## Calculated electron affinity, minimum direct gap and ionisation energy for films with (001) faces

None of the values in this table are measured. The electron affinity, minimum direct gap and ionisation energy of these 7 films with (001) faces come from PBE calculations carried out in PySCF. Before these calculations, the structures had been relaxed with r2SCAN, which is not the method used for the values here.

| crystal | crystal structure | film | electron affinity (eV) | minimum direct gap (eV) | ionisation energy (eV) |
|---|---|---|---|---|---|
| SnS2(001) | Fd-3m | 7.9 Å | 4.908 | 0.987 | 5.89 |
| BaSe(001) | rock salt | 10.0 Å | 2.158 | 2.075 | 4.23 |
| LiBr(001) | rock salt | 13.8 Å | 1.851 | 5.056 | 6.86 |
| BaO2(001) | I4/mmm | 3.4 Å | 1.664 | 2.805 | 4.19 |
| InAs(001) | Pa-3 | 11.3 Å | 4.258 | 0.394 | 4.65 |
| SrTe(001) | rock salt | 13.4 Å | 2.049 | 2.068 | 4.12 |
| CsI3(001) | Pnma | 5.0 Å | 3.966 | 2.038 | 5.99 |

The largest minimum direct gap in the table belongs to LiBr(001), at 5.056 eV, and the smallest to InAs(001), at 0.394 eV. A larger minimum direct gap usually goes with a smaller electron affinity in this table. This is a tendency, and it has exceptions. SnS2(001) and InAs(001) run against this: SnS2(001) has the larger minimum direct gap (0.987 eV against 0.394 eV), yet its electron affinity is larger (4.908 eV against 4.258 eV). SrTe(001) and CsI3(001) have nearly the same minimum direct gap, 2.068 eV and 2.038 eV, but clearly different electron affinities: 2.049 eV and 3.966 eV.